Here we report the density of states near the Fermi level and work function for 6 films with (0001) faces, all calculated with r2SCAN+SOC using VASP 6.6.1. We take the crystal structures from relaxations carried out with PBEsol.

```json
[
  {"crystal": "Li2Ag(0001)", "crystal structure": "–", "film": "15 Å, Ag at the surface", "DOS within 0.2 eV of the Fermi level (states/eV per atom)": 0.36, "work function (eV)": 3.89},
  {"crystal": "Ge(0001)", "crystal structure": "P6_3/mmc", "film": "17.4 Å", "DOS within 0.2 eV of the Fermi level (states/eV per atom)": 0.36, "work function (eV)": 4.27},
  {"crystal": "Li(0001)", "crystal structure": "–", "film": "15 Å, Li at the surface", "DOS within 0.2 eV of the Fermi level (states/eV per atom)": 0.48, "work function (eV)": 3.32},
  {"crystal": "Li2Mg(0001)", "crystal structure": "–", "film": "15 Å, Mg at the surface", "DOS within 0.2 eV of the Fermi level (states/eV per atom)": 0.49, "work function (eV)": 3.98},
  {"crystal": "Li2Mn(0001)", "crystal structure": "–", "film": "15 Å, Mn at the surface", "DOS within 0.2 eV of the Fermi level (states/eV per atom)": 0.55, "work function (eV)": 3.63},
  {"crystal": "Ru(0001)", "crystal structure": "hcp", "film": "8.5 Å", "DOS within 0.2 eV of the Fermi level (states/eV per atom)": 1.15, "work function (eV)": 5.00}
]
```

The work function and the density of states near the Fermi level show no clear relation in this table.